## Computed minimum direct gap and lattice parameter a for a set of crystals of space group Immm that contain nitrogen

Below are 7 crystals of space group Immm that contain nitrogen. For each one, VASP calculations at the PBEsol level give the minimum direct gap and lattice parameter a shown.

| crystal | minimum direct gap (eV) | a (Å) |
|---|---|---|
| Sc2Ga2InN5 | 1.513 | 3.14 |
| Y2Al3N5 | 1.252 | 3.09 |
| Sc3Ti2N3O4 | 0.448 | 3.59 |
| Sc6GaN7 | 0.386 | 3.14 |
| Y2Ga3N5 | 0.326 | 3.17 |
| Sc3Hf2N3O4 | 0.304 | 3.79 |
| Sc3Zr2N3O4 | 0.263 | 3.79 |

Averaged over the 3 crystals that contain oxygen, the lattice parameter a comes to 3.72 Å. The other crystals give a mean of 3.13 Å. The minimum direct gap and the lattice parameter a mostly move in opposite directions: where the minimum direct gap is larger, the lattice parameter a is usually smaller. The tendency breaks for Sc2Ga2InN5 and Y2Al3N5. With 1.513 eV against 1.252 eV, the minimum direct gap of Sc2Ga2InN5 is larger, yet its lattice parameter a (3.14 Å) is larger than that of Y2Al3N5 (3.09 Å).